The values in the table come from r2SCAN calculations in GPAW 26.7.0 and give the maximum gap near the Fermi level and substitution energy of 8 aluminium-doped crystals.

```
crystal   crystal structure                      defect  max. gap near the Fermi level (eV)  substitution energy (eV)
Si5SnC6                P31m  Al-doped, cell of 36 atoms                                2.81                      1.32
Pb5Se4S                R-3m  Al-doped, cell of 30 atoms                                0.85                      0.69
SiGe3                 P-6m2  Al-doped, cell of 32 atoms                                0.35                      0.29
GeC                     R3m  Al-doped, cell of 30 atoms                                2.22                      0.08
Si2Sn                 I-4m2  Al-doped, cell of 30 atoms                                0.39                      0.27
Cd5HgS6                  Pm  Al-doped, cell of 24 atoms                                1.18                     −0.24
Ga2BiSe4             P4/nnc  Al-doped, cell of 28 atoms                                2.39                     −0.77
Si5Ge7                   R3  Al-doped, cell of 24 atoms                                0.30                      0.44
```

Comparing the maximum gap near the Fermi level with the substitution energy, we see no consistent pattern in this table. All defects here carry no charge. Their energies assume exchange of atoms with the pure elements.